Below are 10 sheets that contain selenium with their interlayer binding energy, ionisation energy and minimum direct gap. All values were calculated with PBE+D3(BJ) in GPAW.

\begin{tabular}{lrrrr}
\hline
crystal & form & binding energy of the two layers (J/m²) & ionisation energy (eV) & minimum direct gap (eV) \\
\hline
Bi2TeSe2 & parallel, Se over Se & 0.217 & 5.62 & 1.0 \\
GaInSeS & turned 180°, Se over Ga & 0.286 & 5.88 & 1.2 \\
GaSe & parallel, Se over a hollow & 0.293 & 5.46 & 1.6 \\
SnSe2 & parallel, Se over Sn & 0.300 & 5.93 & 0.8 \\
Sb2Se3 & parallel, Se over Sb & 0.351 & 5.16 & 0.4 \\
TiSe2 & parallel, Se over Se & 0.356 & 5.95 & 0.7 \\
Bi2Se3 & parallel, Se over a deeper Se & 0.395 & 5.55 & 0.5 \\
HfSe2 & parallel, Se over a deeper Se & 0.409 & 5.45 & 1.4 \\
BiSbTeSe2 & parallel, Se over Te & 0.417 & 5.28 & 0.6 \\
WSe2 & turned 180°, Se over a hollow & 0.507 & 4.97 & 1.7 \\
\hline
\end{tabular}

Of all the crystals here, WSe2 has the largest minimum direct gap (1.7 eV) and Sb2Se3 the smallest (0.4 eV). There is no obvious link between the ionisation energy and the minimum direct gap here. Split the table into the 3 crystals that contain bismuth and the rest, and the mean minimum direct gap is 0.7 eV in the first group and 1.1 eV in the second.